In this experiment 9 point defects in crystals that contain sulfur were calculated with r2SCAN+D3(BJ) in the unnamed code, and their change in volume per atom and distance to the site's neighbours are set out below.

```
crystal     crystal structure                      defect  change in volume (%)  mean distance to neighbours (Å)
Bi2Te2S                  R-3m  Se-doped, cell of 35 atoms                -0.747                           2.8533
Zr2Sn2SeS7               P3m1                    3.57% Br                 0.385                           2.8039
Sb2AsS2                  C2/m  Sn-doped, cell of 30 atoms                 1.214                           2.7818
HfS2                CdI2 type                    12.5% Ge                -2.692                           2.7584
Sb2S3                    Pnma  Se-doped, cell of 40 atoms                 0.558                           2.7375
Ga8Se5S3                 P3m1  Sn-doped, cell of 48 atoms                 1.288                           2.6383
TiMoSe2S2                P3m1  Br-doped, cell of 24 atoms                 1.499                           2.6360
MoS2                 P6_3/mmc  Ce-doped, cell of 24 atoms                 4.474                           2.6041
WS2                  P6_3/mmc  Gd-doped, cell of 24 atoms                 4.409                           2.5912
```

- Of the crystals in the table, Se-doped Bi2Te2S has the largest distance to the site's neighbours, at 2.8533 Å, and Gd-doped WS2 the smallest, at 2.5912 Å.
- On the whole, the change in volume per atom is smaller where the distance to the site's neighbours is larger.
- Zr2Sn2SeS7 with 3.57% Br and HfS2 with 12.5% Ge do not fit the pattern. With 2.8039 Å, Zr2Sn2SeS7 with 3.57% Br has a larger distance to the site's neighbours than HfS2 with 12.5% Ge with 2.7584 Å, yet the change in volume per atom of Zr2Sn2SeS7 with 3.57% Br (0.385 %) is larger than that of HfS2 with 12.5% Ge (-2.692 %).